We now look at 12 crystals that contain iron. Their formation energy and Young's modulus, as given below, come from PET-OMat-S calculations carried out in UPET 0.3.1. We should keep in mind that these results do not show whether each crystal can be made. Some are known only from calculations.

\begin{tabular}{lrrr}
\hline
crystal & structure & formation energy (eV/atom) & Young's modulus (GPa) \\
\hline
MnFe2Co9 & P4/mmm & 0.029 & 196.09 \\
Fe5Ni & Cmmm & 0.017 & 175.94 \\
Fe2RuSn3 & Imma & -0.019 & 131.82 \\
FeCoNi2 & I-4m2 & -0.028 & 221.60 \\
Mn4FeNi5 & P4/mmm & -0.037 & 130.33 \\
Fe3Co2 & I4/mmm & -0.052 & 223.96 \\
MnFeCo2Ni4 & C2/m & -0.054 & 226.33 \\
Fe2CoPd5 & P4/mmm & -0.068 & 181.17 \\
TiFe3Co2 & Cmmm & -0.119 & 173.33 \\
Zr2HfTaFe8 & P3m1 & -0.252 & 154.24 \\
MnFeP & P4/nmm & -0.496 & 226.20 \\
CeDyFe2Si2 & P4mm & -0.624 & 118.10 \\
\hline
\end{tabular}

We find no clear connection between the formation energy and the Young's modulus in these crystals.